Density and volume per atom of crystals that contain aluminium

These 10 crystals that contain aluminium are listed with their density and volume per atom, which we calculated with LDA in VASP. The formula alone gives the mean atomic mass. It does not depend on the calculations.

| crystal | density (g/cm³) | mean atomic mass (u) | volume per atom (Å³) |
|---|---|---|---|
| Al3InSb4 (P-43m) | 4.739 | 85 | 29.91 |
| Al3SbAsP (Imm2) | 3.620 | 51 | 23.59 |
| Hf2Al3Ir (R-3m) | 10.845 | 105 | 16.08 |
| TiTaAl6 (P4/mmm) | 5.314 | 49 | 15.26 |
| TiAl5CoMo (P4/mmm) | 5.002 | 42 | 14.01 |
| Al2Ga2PN3 (Pmm2) | 4.399 | 33 | 12.57 |
| ScAlGa2N4 (Pm) | 4.806 | 33 | 11.55 |
| Ca2TaAlO6 (P4/mmm) | 5.659 | 38 | 11.27 |
| AlGaAg2O4 (R-3m) | 7.042 | 47 | 11.10 |
| YAlGa2N4 (P2/m) | 6.290 | 39 | 10.28 |

A higher mean atomic mass usually comes with a larger volume per atom here, with some exceptions. Compare AlGaAg2O4 and Al2Ga2PN3. The mean atomic mass of AlGaAg2O4 is higher (47 u against 33 u), but its volume per atom is smaller (11.10 Å³ against 12.57 Å³). The mean volume per atom is 11.38 Å³ for the 4 crystals that contain gallium and 18.35 Å³ for all the others.

With LDA, volumes tend to be slightly too small, which makes the densities slightly too high. Keep in mind that these calculations say nothing about whether each crystal can be made. Some are known only on paper.